# The Fermi velocities of crystals of the CsCl type, as calculated

For 12 crystals of the CsCl type, the Fermi velocities were calculated with r2SCAN, using VASP, and are collected in the following table. Structural relaxation had been carried out beforehand with PBE. Unlike the other columns, the mean atomic mass follows from the formula and not from the calculations.

```
crystal  mean Fermi velocity (×10⁵ m/s)  mean atomic mass (u)
AgPb                               11.4                   158
GaBi                               12.3                   139
TiPt                                4.0                   121
GdCu                                4.9                   110
LaZn                                4.1                   102
EuMg                                2.7                    88
CuPd                                4.2                    85
ScRu                                5.6                    73
ZnCu                               13.3                    64
YSi                                 4.7                    58
ScGa                                4.5                    57
MgZn                               13.3                    45
```

When the crystals are compared by Fermi velocity and by mean atomic mass, no clear connection between the two is found.